**A survey of point defects in crystals that contain tungsten: computed gap between filled and empty levels, outward shift of the neighbours and maximum shift of a host atom**

Calculations with tblite at the GFN1-xTB level supply the gap between filled and empty levels, outward shift of the neighbours and maximum shift of a host atom of the 7 point defects in crystals that contain tungsten assembled in the table.

| crystal | crystal structure | defect | gap between filled and empty levels (eV) | mean outward shift of neighbours (Å) | max. shift of a host atom (Å) |
|---|---|---|---|---|---|
| WMoSe4 | P-3m1 | Se-on-Mo antisite, cell of 36 atoms | 0.000 | 0.0 | 0.28 |
| W3MoSe8 | P-6m2 | Se-on-W antisite (site 1 of 2), cell of 36 atoms | 0.000 | 0.1 | 0.14 |
| WMo3Se8 | Pmm2 | Se vacancy (site 3 of 4), cell of 23 atoms | 0.095 | -0.3 | 0.38 |
| WSeS | P-3m1 | S vacancy, +1.5% biaxial strain in the (0001) plane, cell of 23 atoms | 0.159 | -0.1 | 0.07 |
| WMoSe2S2 | P-6m2 | Se-on-S antisite, cell of 24 atoms | 1.359 | 0.0 | 0.02 |
| WMoSeS3 | P3m1 | W-on-Mo antisite, cell of 24 atoms | 1.422 | 0.0 | 0.04 |
| WMoS4 | Pm | W-on-Mo antisite, cell of 36 atoms | 1.464 | 0.0 | 0.03 |

On the whole, the maximum shift of a host atom and the gap between filled and empty levels move in opposite directions: where the maximum shift of a host atom is larger, the gap between filled and empty levels is usually smaller. One departure from the trend concerns the Se vacancy in WMo3Se8 and the Se-on-W antisite in W3MoSe8. Although the maximum shift of a host atom of the Se vacancy in WMo3Se8 is larger, at 0.38 Å compared with 0.14 Å, its gap between filled and empty levels is larger, 0.095 eV against 0.000 eV. A mean gap between filled and empty levels of 1.101 eV is found for the 4 crystals that contain sulfur, whereas the others reach an average of 0.032 eV.